The following 7 single layers were calculated with MS2 in VASP, and the table gives their band gap, ionisation energy and electron affinity. The input structures were relaxed with PBEsol prior to this work.

```
crystal  band gap (eV)  ionisation energy (eV)  electron affinity (eV)
BiSbS3             0.9                   5.962                   5.058
BiSbSe3            0.8                   5.615                   4.860
ZnHgBr4            2.3                   6.953                   4.642
BiSbTe3            0.9                   5.179                   4.303
In2TeS             1.9                   5.370                   3.520
SrPSe3             2.8                   6.101                   3.280
AlN                3.2                   5.413                   2.233
```

A larger band gap mostly goes with a smaller electron affinity in this set. The tendency does not hold for BiSbS3 compared with BiSbSe3. With a larger band gap (0.9 eV, against 0.8 eV for BiSbSe3), BiSbS3 has a larger electron affinity, 5.058 eV against 4.860 eV. The largest electron affinity in the table belongs to BiSbS3 (5.058 eV), the smallest to AlN (2.233 eV). Splitting the table by whether the crystals contain antimony gives mean electron affinities of 4.740 eV for those 3 crystals and 3.419 eV for the others.